For a first look at crystals that contain arsenic, the table shows the band gaps of 8 of them, as calculated with HSE06@PBE in GPAW 26.7.0. Keep in mind that the structures were first relaxed with r2SCAN, and only then were the values calculated with another method. You do not need a calculation for the mean atomic mass: it comes straight from the formula. These results don't tell us which crystals can be made in practice. Some of the crystals here exist only on paper.

| crystal | structure | band gap (eV) | mean atomic mass (u) |
|---|---|---|---|
| Ca2AsH3O6 | P-62m | 2.9 | 21.2 |
| KAs4IO6 | P6/mmm | 3.5 | 46.8 |
| Ta2SbAsO8 | P1 | 3.9 | 57.2 |
| GaBAs2 | P-4m2 | 1.1 | 57.6 |
| Al2InAs2P | Imm2 | 2.0 | 58.3 |
| K4CdAs2 | R-3m | 1.2 | 59.8 |
| Al2InAs3 | Imm2 | 1.8 | 65.6 |
| In8AsP7 | Cm | 1.1 | 75.6 |

The 3 crystals that contain oxygen have a mean band gap of 3.4 eV. For the others, the mean is 1.4 eV. As a general tendency, the mean atomic mass is lower where the band gap is larger. Here is one case that does not fit: the band gap is 1.8 eV for Al2InAs3 and 1.1 eV for GaBAs2, while the mean atomic mass is 65.6 u for Al2InAs3 and 57.6 u for GaBAs2, so Al2InAs3 has the higher mean atomic mass of the two.